Data set on films that contain silicon, with density of states near the Fermi level and mean nearest-neighbour distance

LDA calculations in CP2K 2026.2 gave the density of states near the Fermi level and mean nearest-neighbour distance listed here for 10 films that contain silicon.

```
crystal	crystal structure	film	DOS within 0.2 eV of the Fermi level (states/eV per atom)	mean nearest-neighbour distance (Å)
Ni2SiGe(010)	P2_1/m	5.0 Å	0.4	2.2364
Co3Ni2Si10(100)	C2/m	10.9 Å	0.4	2.2521
Ni4Si3Ge(001)	–	11 Å, Ge at the surface	0.4	2.2535
NiSi2(111)	fluorite	15.7 Å	0.3	2.2943
TiNiSi4(11-20)	R-3m	7.3 Å	0.5	2.2991
TiNiSi2(100)	Pmmn	3.8 Å	0.8	2.3063
LaNi2Si(11-20)	R-3m	8.0 Å	0.8	2.4216
ZrCuSiAs(100)	P4/nmm	5.5 Å	0.7	2.4982
ZrTiSi2Ge2(110)	F222	4.3 Å	0.5	2.5235
TiSi(100)	Cmmm	3.6 Å	1.0	2.6532
```

Where the density of states near the Fermi level was higher, the mean nearest-neighbour distance was mostly larger too. TiNiSi2(100) and ZrTiSi2Ge2(110) did not fit the tendency. TiNiSi2(100) had the higher density of states near the Fermi level, 0.8 states/eV per atom against 0.5 states/eV per atom, and still the smaller mean nearest-neighbour distance, 2.3063 Å against 2.5235 Å.